**Calculated elastic constant C33, Debye temperature, mean nearest-neighbour distance and elastic constant C44 of crystals of space group I4/mcm**

This table gives the elastic constant C33, Debye temperature, mean nearest-neighbour distance and elastic constant C44 of 10 crystals of space group I4/mcm as calculated with PET-OMAD-S in UPET.

```
crystal  C33 (GPa)  elastic Debye temperature (K)  mean nearest-neighbour distance (Å)  C44 (GPa)
Ta2Si          264                         341.81                               2.5899      109.5
RbInTe2         43                         131.44                               3.0383        9.5
Mg5Ge3H         86                         362.36                               2.3333       25.2
Sr5Ge3H         47                         237.60                               2.6820       24.6
Hf2Ge          213                         297.81                               2.7461       82.5
Ta2Co          306                         288.63                               2.5433       81.1
KInTe2          49                         148.78                               3.0279        9.0
SrB2C2         152                         721.74                               1.7985       57.0
Mn2B           497                         749.91                               2.1050      196.3
Sc2Fe          145                         281.55                               2.6714        9.7
```

No crystal here exceeds Mn2B in elastic constant C33, which reaches 497 GPa, and none falls below RbInTe2, which comes to 43 GPa. The elastic constant C44 and the elastic constant C33 move mostly in the same direction: a higher elastic constant C44 usually goes with a higher elastic constant C33. Ta2Si and Ta2Co go against this tendency: Ta2Si has the higher elastic constant C44 (109.5 GPa against 81.1 GPa), yet its elastic constant C33 is lower, 264 GPa against 306 GPa.